The following table contains calculated values of the longitudinal speed of sound, shear modulus and mean nearest-neighbour distance for 14 crystals that contain aluminium. The calculations were performed in UPET with PET-OMAD-S.

| crystal | structure | longitudinal speed of sound (km/s) | shear modulus (GPa) | mean nearest-neighbour distance (Å) |
|---|---|---|---|---|
| ScAlP2 | R-3m | 7.3 | 50.9 | 2.5501 |
| Al4SbAs2N | Pmm2 | 5.4 | 31.4 | 2.3002 |
| Al2GaSbAs2 | P3m1 | 4.8 | 32.7 | 2.4895 |
| AlGaS3 | R3c | 6.4 | 41.4 | 2.3750 |
| AlGa4P5 | I-4m2 | 6.0 | 44.1 | 2.3569 |
| Ti3AlN4 | P3m1 | 8.7 | 78.3 | 1.9391 |
| Al3Ga2B3N8 | Pm | 9.9 | 140.1 | 1.7013 |
| Al5In2P7 | R3m | 6.3 | 36.9 | 2.3865 |
| Y3Mg2Al | P-3m1 | 4.6 | 25.2 | 3.1677 |
| Li2AlAg | F-43m | 4.6 | 26.6 | 2.6986 |
| Al2CuRu | P4/mmm | 6.3 | 85.8 | 2.5596 |
| AlGaIn3N5 | Cm | 6.2 | 66.2 | 1.9873 |
| Ti2Al3C4 | P6_3/mmc | 10.0 | 141.2 | 2.0366 |
| AlB2N3 | P3m1 | 12.6 | 194.5 | 1.6121 |

The longitudinal speed of sound tends to decrease as the mean nearest-neighbour distance increases. Crystals whose mean nearest-neighbour distance is larger mostly show a lower longitudinal speed of sound. This does not hold for ScAlP2 and Al4SbAs2N. The mean nearest-neighbour distance is 2.5501 Å for ScAlP2 and 2.3002 Å for Al4SbAs2N, whereas the longitudinal speed of sound is 7.3 km/s for ScAlP2 and 5.4 km/s for Al4SbAs2N, so that the longitudinal speed of sound of ScAlP2 is higher. At 3.1677 Å, the mean nearest-neighbour distance of Y3Mg2Al is the largest in this set. That of AlB2N3, at 1.6121 Å, is the smallest.